This table gives the formation energy and lattice parameter a of 10 crystals of space group Pmn2_1 that contain carbon. All values were calculated with PBEsol using the unnamed plane-wave code.

```
crystal   formation energy (eV/atom)  a (Å)
FeIrTeC                        0.401  3.116
Si2GeC                         0.145  3.379
VWC                           -0.384  2.930
GePb2C                         0.959  4.017
FeCoTeC                        0.349  3.581
NbWC                          -0.377  3.033
WMoC                          -0.157  3.003
MnCoSeC                        0.066  2.872
Co2W2SeC                       0.274  3.818
FeRuCS                         0.192  2.876
```

- Of the crystals in the table, GePb2C has the largest lattice parameter a (4.017 Å) and MnCoSeC the smallest (2.872 Å).
- In general, the formation energy is higher where the lattice parameter a is larger, though not in every case.
- For NbWC and FeRuCS, the trend is reversed: NbWC has the larger lattice parameter a of the two (3.033 Å and 2.876 Å), but the formation energy of NbWC (-0.377 eV/atom) is lower than that of FeRuCS (0.192 eV/atom).